So far I have finished 12 point defects in crystals that contain platinum. The table shows their change in volume per atom and distance to the site's neighbours, all calculated with r2SCAN in VASP 6.6.1.

\begin{tabular}{lrrrr}
\hline
crystal & crystal structure & defect & change in volume (\%) & mean distance to neighbours (Å) \\
\hline
Ga2Pt & antifluorite & Pb-doped, cell of 24 atoms & 4.85 & 2.90 \\
TiPtGe & half-Heusler & La-doped, cell of 24 atoms & 4.83 & 2.78 \\
K2PtC2 & P-3m1 & 8.33\% B & 1.45 & 1.40 \\
K2PtF6 & P-3m1 & 16.7\% O & 1.23 & 1.87 \\
Ag2Pt3 & C2/m & 25\% Cd & 1.13 & 2.85 \\
Mn2Ni5Pt & P4/mmm & 20\% Cu & 1.05 & 2.54 \\
Cs2PtC2 & P-3m1 & Au-doped, cell of 30 atoms & 0.98 & 1.99 \\
Nb2FePtSn2 & I-42d & Tl-doped, cell of 24 atoms & 0.86 & 2.91 \\
PtAs2 & Pa-3 & Ir-doped, cell of 24 atoms & -0.30 & 2.47 \\
In2Pt & antifluorite & 6.25\% Ga & -1.23 & 2.68 \\
YPtBi & half-Heusler & Co-doped, cell of 24 atoms & -1.28 & 2.82 \\
PdPtSi2 & Pmn2\_1 & 12.5\% Co & -1.46 & 2.58 \\
\hline
\end{tabular}

Of the crystals in the table, Pb-doped Ga2Pt has the largest change in volume per atom (4.85 %) and PdPtSi2 with 12.5% Co the smallest change in volume per atom (−1.46 %). In this table, the change in volume per atom and the distance to the site's neighbours show no clear connection.